The following values are calculated, not measured: density of states near the Fermi level, maximum atomic spin moment and degree of spin polarisation near the Fermi level for 16 crystals that contain titanium, obtained with PBEsol in GPAW 26.7.0. The mean atomic mass is not a result of the calculations. It follows directly from the formula.

| crystal | structure | DOS within 0.2 eV of the Fermi level (states/eV per atom) | max. spin moment of an atom (μB) | mean atomic mass (u) | degree of spin polarisation (%) |
|---|---|---|---|---|---|
| TiCr2MoN4 | P2/m | 0.5 | 2.195 | 38.0 | 19 |
| BaHfTi2O6 | R32 | 0.4 | 0.510 | 50.8 | 36 |
| Ti2Ta | cubic Laves | 1.8 | 0.397 | 92.2 | 6 |
| BaTi2Sb2S | P4/mmm | 0.9 | 0.519 | 84.8 | 25 |
| TiSnH6 | Fm-3m | 0.8 | 1.137 | 21.6 | 90 |
| ZrTiCr2N4 | P2/m | 0.3 | 2.131 | 37.4 | 64 |
| Zr2Ti2VN5 | Imm2 | 0.5 | 0.421 | 39.9 | 8 |
| TiCuPbH6 | F-43m | 0.4 | 0.381 | 36.1 | 64 |
| Ti3Mn3InAs | Amm2 | 0.8 | 2.272 | 62.3 | 22 |
| La2TiFeO6 | R-3 | 0.3 | 3.492 | 47.8 | 100 |
| Ti3Mn3InP | Amm2 | 0.7 | 0.592 | 56.8 | 16 |
| Ti3Ru5 | Im-3m | 0.9 | 0.850 | 81.1 | 15 |
| TiCu | Pmma | 1.1 | 0.080 | 55.7 | 2 |
| Ti2ZnAg | P4/mmm | 1.2 | 0.231 | 67.2 | 10 |
| Ti2Fe4PbC | R-3m | 0.9 | 0.934 | 67.3 | 37 |
| TiCo4Mo | F-43m | 1.7 | 0.149 | 63.3 | 3 |

Of the crystals listed, La2TiFeO6 has the largest maximum atomic spin moment, at 3.492 μB, while TiCu has the smallest, at 0.080 μB. The maximum atomic spin moment and the degree of spin polarisation near the Fermi level broadly rise together. Crystals with a larger maximum atomic spin moment mostly also have a higher degree of spin polarisation near the Fermi level. One departure from the trend: Ti3Ru5 has a larger maximum atomic spin moment than TiCuPbH6 (0.850 μB versus 0.381 μB), while its degree of spin polarisation near the Fermi level is lower (15 % versus 64 %). TiCr2MoN4 and BaHfTi2O6 do not follow the tendency either. For TiCr2MoN4 the maximum atomic spin moment is larger (2.195 μB, as opposed to 0.510 μB for BaHfTi2O6), whereas its degree of spin polarisation near the Fermi level is lower, 19 % compared with 36 %.

It should be kept in mind that such calculations do not show whether every one of these crystals can be made. Some are known only as hypothetical structures.